# Sheets that contain oxygen: minimum direct gap and electron affinity

The table lists the minimum direct gap and electron affinity of 7 sheets that contain oxygen. All values were calculated with LDA in SIESTA. Before these calculations, all structures had been relaxed with r2SCAN+rVV10.

| crystal | form | minimum direct gap (eV) | electron affinity (eV) |
|---|---|---|---|
| MgH2O2 | 4 layers | 4.0 | 0.640 |
| HfSnO3 | 2 layers | 3.3 | 2.623 |
| NbSn2BiO6 | single layer | 2.8 | 2.928 |
| B2O3 | 3 layers | 5.0 | 3.154 |
| TiGeO3 | single layer | 2.0 | 4.180 |
| Hg2MoO4 | 2 layers | 2.3 | 4.492 |
| WMoO6 | 2 layers | 2.2 | 7.498 |

Of all crystals in the table, B2O3 has the largest minimum direct gap, at 5.0 eV. The smallest minimum direct gap belongs to TiGeO3, at 2.0 eV. The electron affinity and the minimum direct gap tend to move in opposite directions. A larger electron affinity mostly comes with a smaller minimum direct gap. B2O3 and HfSnO3 do not fit the tendency. B2O3 has a larger electron affinity (3.154 eV, against 2.623 eV for HfSnO3). Its minimum direct gap is larger all the same (5.0 eV, against 3.3 eV).